# Computed values of maximum atomic spin moment and density of states near the Fermi level for point defects in crystals that contain iron

I used VASP with r2SCAN to calculate the maximum atomic spin moment and density of states near the Fermi level for 19 point defects in crystals that contain iron. The table gives the values I obtained. All structures were taken from an earlier relaxation with PBE.

```
crystal      crystal structure                                            defect  max. spin moment of an atom (μB)  DOS within 0.4 eV of the Fermi level (states/eV per atom)
FeNi                      R-3m                      Fe vacancy, cell of 31 atoms                               2.9                                                      0.924
Fe2CoNi                 P4/mmm                                            25% Cu                               3.1                                                      0.878
FeCo2Ni                   Cmmm                                            25% Al                               2.9                                                      0.869
Fe2Ni3                    R-3m                                          16.7% Mn                               3.4                                                      0.867
MnFe3Ni4                I4/mmm                                          16.7% Cr                               3.6                                                      0.864
Fe2Co21B6                Fm-3m                  B interstitial, cell of 30 atoms                               3.1                                                      0.838
Fe3Ni2                  P4/mmm                                            25% Co                               2.9                                                      0.710
ZnFe2Co                 P4/mmm                                            25% Cr                               2.9                                                      0.706
Mn2FeCo3Ni6               Pmm2                                          16.7% Li                               3.6                                                      0.673
Fe                      I4/mmm   12.5% Ni, +3% biaxial strain in the (001) plane                               2.8                                                      0.625
FeAgAs                  P4/nmm               Ag-on-As antisite, cell of 24 atoms                               2.7                                                      0.617
FePt                    P4/mmm   25% Au, +1.6% biaxial strain in the (001) plane                               3.3                                                      0.612
FeNiB                     Amm2                        Pt-doped, cell of 24 atoms                               2.6                                                      0.574
HfFe2              cubic Laves                        Zn-doped, cell of 24 atoms                               2.3                                                      0.563
MnFe2Co2Ni7               Pmmm                                          14.3% Cu                               3.6                                                      0.547
FeSn                    P6/mmm                        Sb-doped, cell of 36 atoms                               2.6                                                      0.484
CdFeO2                    R-3m                                             25% N                               3.9                                                      0.474
Na4ZnFe3As4               Pmm2                                            25% Pb                               3.1                                                      0.392
FeCoSi                   P-3m1  25% Ga, −1.2% biaxial strain in the (0001) plane                               3.0                                                      0.370
```

As far as this table shows, the maximum atomic spin moment does not follow the density of states near the Fermi level in any obvious way. Of all the crystals in the table, the Fe vacancy in FeNi has the highest density of states near the Fermi level (0.924 states/eV per atom) and FeCoSi with 25% Ga the lowest (0.370 states/eV per atom).